Table of band gaps for crystals of space group P-6m2

Using GPAW with HSE06@PBE, we calculated the band gaps of 8 crystals of space group P-6m2. Here are the numbers. The crystal structures used here had been relaxed beforehand with rev-vdW-DF2. The mean atomic mass column is derived from the formula alone and is not part of the computed results.

| crystal | mean atomic mass (u) | band gap (eV) |
|---|---|---|
| Ge3SnI8 | 112.65 | 1.713 |
| CdHgS2 | 94.28 | 0.989 |
| Ge3SnBr8 | 81.32 | 2.342 |
| SnC | 65.36 | 1.011 |
| GaInS2 | 62.17 | 1.746 |
| Ge3SnCl8 | 51.68 | 2.726 |
| GaBS2 | 36.16 | 2.092 |
| BN | 12.41 | 5.679 |

Crystals with a higher mean atomic mass tend to have a smaller band gap, though not in every case. The trend does not hold for Ge3SnBr8 and GaInS2. The mean atomic mass is 81.32 u for Ge3SnBr8 and 62.17 u for GaInS2, while the band gap is 2.342 eV for Ge3SnBr8, which is larger than the 1.746 eV of GaInS2. For the series Ge3SnCl8 2.726 eV, Ge3SnBr8 2.342 eV, Ge3SnI8 1.713 eV, replacing the element with the next one down the group lowers the band gap every time.